Maximum shift of a host atom, outward shift of the neighbours and defect formation energy of rhodium vacancies

The table lists maximum shift of a host atom, outward shift of the neighbours and defect formation energy for 12 rhodium vacancies, calculated at the SevenNet-0 level with SevenNet 0.13.0.

| crystal | crystal structure | defect | max. shift of a host atom (Å) | mean outward shift of neighbours (Å) | defect formation energy (eV) |
|---|---|---|---|---|---|
| ZnCdRh4O8 | F-43m | Rh vacancy, cell of 27 atoms | 0.33 | 0.226 | 1.47 |
| Al4CuRh | I422 | Rh vacancy, cell of 23 atoms | 0.22 | −0.051 | 2.83 |
| Ga2Rh5As | Pbam | Rh vacancy (next to 2 As, 4 Ga and 8 Rh), cell of 31 atoms | 0.21 | −0.016 | 0.86 |
| Rh2O3 | R-3c | Rh vacancy, cell of 39 atoms | 0.19 | 0.177 | 0.86 |
| Rh2Bi | antifluorite | Rh vacancy, cell of 23 atoms | 0.18 | −0.179 | −0.24 |
| RhO2 | P4_2/mnm | Rh vacancy, cell of 23 atoms | 0.12 | 0.097 | 2.36 |
| Al3NiRh2 | P-3m1 | Rh vacancy, cell of 35 atoms | 0.11 | −0.079 | 1.94 |
| Y2ZnRh | P4/mmm | Rh vacancy, cell of 31 atoms | 0.11 | 0.031 | 2.00 |
| RhRu3 | P-6m2 | Rh vacancy, cell of 35 atoms | 0.10 | −0.066 | 1.75 |
| Rh3Si2 | P-3m1 | Rh vacancy (11-fold site), −1% biaxial strain in the (0001) plane, cell of 29 atoms | 0.08 | −0.046 | 0.03 |
| RhRu | R-3m | Rh vacancy, cell of 31 atoms | 0.06 | −0.054 | 1.79 |
| Al2Rh | P4/mmm | Rh vacancy, cell of 23 atoms | 0.06 | −0.049 | −0.08 |

Sorting by maximum shift of a host atom reveals no consistent pattern in the defect formation energy. Extremes of defect formation energy: the Rh vacancy in Al4CuRh at 2.83 eV and the Rh vacancy in Rh2Bi at −0.24 eV.